**Table of elastic constant C13 and formation energy for crystals of space group P-6m2 that contain phosphorus**

All 12 crystals of space group P-6m2 that contain phosphorus in the table were calculated in UPET with PET-OMAD-S, and the elastic constant C13 and formation energy given are the resulting values.

```
crystal      C13 (GPa)  formation energy (eV/atom)
Y2GaP3           51.33                     -0.9175
Al4SbPS3         38.84                     -0.3782
In2SbP3          50.69                      0.1135
Y2TlP3           41.35                     -0.8001
La2Be3P4         39.91                     -0.6271
Zn3TlAs2P        45.38                     -0.0156
Sc2Pb2P2C        27.90                     -0.1366
AlGaPN           71.95                      0.0108
Ba2Hf2P3Cl3      18.89                     -1.4057
Al4AsPS3         32.20                     -0.4925
TaNb2P3         151.56                     -1.0690
Al4P2S3          31.29                     -0.5261
```

The table shows no clear relationship between the formation energy and the elastic constant C13.